## Table of band gaps for crystals that contain selenium

The table lists the band gaps of 14 crystals that contain selenium, calculated with HSE03 in VASP. All calculations start from structures relaxed with r2SCAN+D3(BJ). The column with the mean atomic mass follows from the formula alone.

```
crystal      structure  mean atomic mass (u)  band gap (eV)
ZrHf2Se5S           Cm                 97.24            1.0
TiSn2Se2S4        P3m1                 63.50            0.7
NbGaSe2S2           Pm                 64.12            0.4
ScSbTe2Se          R3m                100.18            1.3
WSnSeS3           P3m1                 79.62            0.2
ZnSe            P4/nmm                 72.18            2.5
ZrHf2TeSe4S         Cm                102.64            0.5
Mo2TeSe3          Imm2                 92.74            1.1
W4TeSe4S3         P3m1                106.25            0.8
GaInSe2          P-3m1                 85.62            1.2
Sn4TeSe4S3        P3m1                 84.54            0.0
WSeS              P3m1                 98.29            0.9
Ga4SeS3             Cm                 56.76            2.1
TiSn2Se5S         P3m1                 79.13            0.5
```

ZnSe shows the largest band gap in the table, 2.5 eV, while Sn4TeSe4S3 shows the smallest, 0.0 eV. No clear link between the band gap and the mean atomic mass is apparent in these data.